Crystals that contain lutetium: transverse speed of sound and maximum zone-centre phonon frequency without LO shift

The transverse speed of sound and maximum zone-centre phonon frequency without LO shift given here for 13 crystals that contain lutetium are computed values. They come from PBE calculations carried out with the unnamed plane-wave code. Some of these crystals exist only on paper. Calculations of this kind do not show whether all of them can be made.

```
crystal,transverse speed of sound (km/s),"max. phonon at Γ, no LO shift (cm⁻¹)"
LuPtBi (half-Heusler),1.8,120.4
LuScPt2Bi2 (R3m),1.9,207.0
Lu2Ga8Cu (P4/mmm),2.1,211.1
LaLu3S4 (Pm-3m),2.2,342.7
LuYSe2F2 (R-3m),2.3,414.1
LuGaIn2O6 (P-6m2),2.7,650.9
Lu2AlGaO6 (R3),3.1,659.5
LuInCu2O4 (P-3m1),2.3,699.9
LuAl3O6 (R3),4.1,708.6
LuYAl2O6 (Imm2),3.8,732.4
Lu2ScAlO6 (P-6m2),3.3,785.2
LuYAl2O6 (P-3m1),3.9,818.0
Lu2Si3N4O3 (P-42_1m),3.8,1044.2
```

The transverse speed of sound of LuAl3O6 is the highest in this set, at 4.1 km/s. At the other end, LuPtBi has a transverse speed of sound of 1.8 km/s. There is a tendency for maximum zone-centre phonon frequency without LO shift and transverse speed of sound to move in the same direction. Crystals with a higher maximum zone-centre phonon frequency without LO shift mostly show a higher transverse speed of sound. Compare Lu2Si3N4O3 with LuAl3O6. The maximum zone-centre phonon frequency without LO shift is 1044.2 cm⁻¹ for Lu2Si3N4O3 and 708.6 cm⁻¹ for LuAl3O6. The transverse speed of sound, however, is 3.8 km/s for Lu2Si3N4O3 and 4.1 km/s for LuAl3O6, so that of Lu2Si3N4O3 is lower. Compare LuInCu2O4 and LuAl3O6. Their maximum zone-centre phonon frequencies without LO shift are 699.9 cm⁻¹ and 708.6 cm⁻¹, nearly equal. Their transverse speeds of sound are 2.3 km/s and 4.1 km/s, clearly different. Splitting the table helps here. The 8 crystals that contain oxygen average 3.4 km/s in transverse speed of sound, and the rest average 2.1 km/s.